### Films that contain aluminium: calculated mean nearest-neighbour distance and surface energy

Calculated values of mean nearest-neighbour distance and surface energy are given below for 10 films that contain aluminium. All were obtained with PET-MAD-S 1.6 in UPET.

```
crystal,crystal structure,film,mean nearest-neighbour distance (Å),surface energy (J/m²)
TiAl(110),P4/mmm,4.0 Å,2.7441,1.795
Al2GaAs3(11-20),P3m1,4.0 Å,2.3953,0.644
AlAs(11-20),wurtzite,4.0 Å,2.3927,0.654
AlGaPN(11-20),R3m,5.2 Å,1.9139,0.801
AlCu(11-20),WC type,8.3 Å,2.4825,1.335
Al2Pt(110),antifluorite,12.6 Å,2.5053,1.430
Sc3AlN4(010),C2/m,4.6 Å,2.0202,3.186
HfNbAl6(010),C2/m,9.7 Å,2.6825,1.993
GaAlN2(11-20),R3m,9.4 Å,1.8588,2.237
TiAl2(100),Cmmm,9.8 Å,2.7281,1.894
```

For the crystals listed, the mean nearest-neighbour distance shows no clear dependence on the surface energy. Values of the surface energy range from 0.644 J/m² for Al2GaAs3(11-20) to 3.186 J/m² for Sc3AlN4(010).